**Computed values of shear modulus and bulk modulus for crystals of space group Pnnm**

Calculations with PBEsol in GPAW were carried out for 9 crystals of space group Pnnm. The table gives the resulting shear modulus and bulk modulus.

```
crystal  shear modulus (GPa)  bulk modulus (GPa)
FeAs2                 123.01                 160
InSe                   19.60                  33
FeSe2                 102.65                 139
OsAs2                 128.68                 185
PtGe2                  57.39                 133
InTe                   24.41                  51
RuSe2                  88.49                 150
RuAs2                 114.83                 169
LiAuS2                 10.58                  43
```

The shear modulus ranges from 10.58 GPa for LiAuS2 to 128.68 GPa for OsAs2. There is a general tendency for the shear modulus to be higher in crystals whose bulk modulus is higher. Comparing RuSe2 with FeSe2 gives a counterexample. The bulk modulus is higher for RuSe2 (150 GPa against 139 GPa), while the shear modulus is lower (88.49 GPa against 102.65 GPa). The mean shear modulus is 122.17 GPa among the 3 crystals that contain arsenic and 50.52 GPa among those that do not.